### Calculated maximum gap near the Fermi level and change in volume per atom of point defects in crystals that contain oxygen

The table below covers 8 point defects in crystals that contain oxygen. For each one it gives the maximum gap near the Fermi level and change in volume per atom as I computed them with PBE in CP2K 2026.2.

| crystal | crystal structure | defect | max. gap near the Fermi level (eV) | change in volume (%) |
|---|---|---|---|---|
| HfSiO4 | F-43m | Ga-doped, cell of 24 atoms | 4.7 | 4.525 |
| HfGeSn2O8 | Cmm2 | Ga-doped, cell of 24 atoms | 1.6 | -1.872 |
| BaTiO3 | Amm2 | 25% Ni | 1.4 | -2.259 |
| WO3 | Cmcm | 25% Ta, +2.4% biaxial strain in the (010) plane | 1.6 | 0.050 |
| ZnAl4SnO8 | C2/m | 12.5% N | 1.5 | -2.286 |
| HfTiO4 | Pmma | 12.5% Pd | 1.3 | 0.473 |
| Si3GeO8 | P2/m | B-doped, cell of 48 atoms | 3.2 | 0.872 |
| ZrHfO4 | P-4m2 | 6.25% F | 3.4 | 0.858 |

The maximum gap near the Fermi level and the change in volume per atom follow each other fairly well: a larger maximum gap near the Fermi level mostly means a larger change in volume per atom, with some exceptions. One case that doesn't fit is Ga-doped HfGeSn2O8 compared with HfTiO4 with 12.5% Pd. The maximum gap near the Fermi level of Ga-doped HfGeSn2O8 is 1.6 eV and that of HfTiO4 with 12.5% Pd is 1.3 eV, but the change in volume per atom of Ga-doped HfGeSn2O8 (-1.872 %) is smaller than the 0.473 % of HfTiO4 with 12.5% Pd. Of all the entries, Ga-doped HfSiO4 comes out with the largest maximum gap near the Fermi level (4.7 eV), while the smallest maximum gap near the Fermi level belongs to HfTiO4 with 12.5% Pd (1.3 eV).